We look at 10 crystals that contain titanium in this table. The volume per atom, bulk modulus, shear modulus and minimum optical phonon frequency were calculated with PET-OMAD-S, using UPET.

```
crystal	structure	volume per atom (Å³)	bulk modulus (GPa)	shear modulus (GPa)	min. optical phonon at Γ (cm⁻¹)
HfTiGe2	Pmn2_1	16.74	128.41	69	93.8
Ti2VCN2	P3m1	9.15	276.50	167	169.2
ZrHf2Ti2N5	Imm2	10.68	247.83	142	124.2
Ti2Ir	I4/mcm	16.39	142.02	16	77.4
TiNbAl12W2	Pmmm	15.18	127.45	83	106.9
TiWSiGe	Pmm2	14.85	171.76	67	102.9
TiSiO4	F-43m	20.55	112.28	24	29.2
TiSnAs2Te2	Imm2	22.77	59.16	15	58.0
TiCoCuO4	Imma	9.82	187.66	56	-57.4
ZrHfTi2S8	C2/m	20.40	44.61	29	68.5
```

Crystals with a higher minimum optical phonon frequency tend to have a higher shear modulus as well. Ti2Ir and TiCoCuO4 break the pattern. Ti2Ir has the higher minimum optical phonon frequency, at 77.4 cm⁻¹ against −57.4 cm⁻¹. Its shear modulus, 16 GPa, is lower than the 56 GPa of TiCoCuO4. The shear modulus spans a range from 15 GPa for TiSnAs2Te2 to 167 GPa for Ti2VCN2.

Look at the table of phonon frequencies. A negative value there stands for an imaginary frequency. An imaginary frequency means the structure is not stable in this form.